Comparing density of states near the Fermi level, distance to the site's neighbours and change in volume per atom across point defects in crystals that contain nickel

Here, 21 point defects in crystals that contain nickel are listed with their density of states near the Fermi level, distance to the site's neighbours and change in volume per atom. Each value was computed with PBEsol in VASP 6.6.1.

```
crystal,crystal structure,defect,DOS within 0.4 eV of the Fermi level (states/eV per atom),mean distance to neighbours (Å),change in volume (%)
Ni3Cu3Sn2,P-6m2,16.7% Co,0.60,2.624,-1.16
MnAl2Ni3,P4/mmm,"Pd-doped, cell of 24 atoms",0.56,2.564,1.77
Co3NiSi4,R3,6.25% Al,0.33,2.552,0.55
LaZnNi,P-62m,"Cu-doped, cell of 27 atoms",0.68,2.563,0.58
Fe2Ni,I4/mmm,10% Co,0.90,2.483,-0.17
Al4NiCu3,P4/mmm,6.25% In,0.24,2.778,1.92
Co2NiSi6,I4/mmm,"Sn-doped, cell of 36 atoms",0.24,2.442,2.21
ZrNi,Cmcm,25% Mn,0.99,2.662,-0.52
NiSi,Pnma,6.25% Ge,0.27,2.458,0.68
CoNiSi4,Pmmn,"Pd-doped, cell of 24 atoms",0.18,2.437,3.09
NiPt3Si4,Pm,12.5% Sb,0.30,2.698,4.53
CoNiSi,half-Heusler,"Ge-doped, cell of 24 atoms",1.28,2.334,0.81
FeCo4Ni,P3m1,"6.25% Ga, +1% biaxial strain in the (0001) plane",1.11,2.488,0.52
Al4NiPt2Ir,Pmm2,25% Cd,0.35,2.937,6.41
NiSi2,fluorite,"Bi-doped, cell of 24 atoms",0.32,2.518,5.87
FeNi,P4/mmm,"6.25% Pt, +0.75% biaxial strain in the (001) plane",0.80,2.546,1.11
Ni3S4,Fd-3m,"Mn-doped, cell of 28 atoms",0.58,2.085,-0.36
MnFe2Ni9,P4/mmm,5.56% Co,0.87,2.469,-0.04
FeNi3,Cu3Au type,25% Zn,0.81,2.490,0.46
NiS,NiAs type,16.7% Au,0.69,2.567,7.68
Co3NiSi8,Pm-3m,12.5% As,0.25,2.356,2.75
```

The largest distance to the site's neighbours in the table belongs to Al4NiPt2Ir with 25% Cd (2.937 Å). The smallest distance to the site's neighbours belongs to Mn-doped Ni3S4 (2.085 Å). Knowing the change in volume per atom of a crystal in this table does not help much to guess its distance to the site's neighbours. I split the table into two groups. The 3 crystals that contain aluminium have a mean distance to the site's neighbours of 2.760 Å. For the rest, the mean is 2.487 Å.